For 8 crystals of two elements, we calculated the density and volume per atom with PBEsol in VASP, and the results are collected in the table below. Unlike the other columns, the mean atomic mass is obtained from the formula rather than from the calculations.

```json
[
  {"crystal": "WSb (rock salt)", "density (g/cm³)": 12.3, "volume per atom (Å³)": 20.6, "mean atomic mass (u)": 152.8},
  {"crystal": "W2C (CdI2 type)", "density (g/cm³)": 17.0, "volume per atom (Å³)": 12.4, "mean atomic mass (u)": 126.6},
  {"crystal": "W2B (I4/mcm)", "density (g/cm³)": 17.2, "volume per atom (Å³)": 12.2, "mean atomic mass (u)": 126.2},
  {"crystal": "AlRu (P4/mmm)", "density (g/cm³)": 7.9, "volume per atom (Å³)": 13.4, "mean atomic mass (u)": 64.0},
  {"crystal": "SiGe3 (P1)", "density (g/cm³)": 4.8, "volume per atom (Å³)": 21.2, "mean atomic mass (u)": 61.5},
  {"crystal": "CuCl (R3m)", "density (g/cm³)": 4.4, "volume per atom (Å³)": 18.6, "mean atomic mass (u)": 49.5},
  {"crystal": "TcN2 (fluorite)", "density (g/cm³)": 7.5, "volume per atom (Å³)": 9.3, "mean atomic mass (u)": 41.7},
  {"crystal": "Si3N4 (I-43d)", "density (g/cm³)": 3.5, "volume per atom (Å³)": 9.6, "mean atomic mass (u)": 20.0}
]
```

There is a clear tendency for the mean atomic mass to be higher in crystals whose density is higher. One departure from this trend involves W2B and WSb: although the density of W2B is higher (17.2 g/cm³ versus 12.3 g/cm³), its mean atomic mass, 126.2 u, is lower than that of WSb, 152.8 u. A larger volume per atom (20.6 Å³ against 12.2 Å³) makes WSb the less dense of the two, although its atoms are heavier than those of W2B. This follows from density being the mean atomic mass over the volume per atom. At 17.2 g/cm³, the density of W2B is the highest in the table. That of Si3N4, 3.5 g/cm³, is the lowest. For the 3 entries that contain tungsten, the mean density is 15.5 g/cm³, against 5.6 g/cm³ for the others.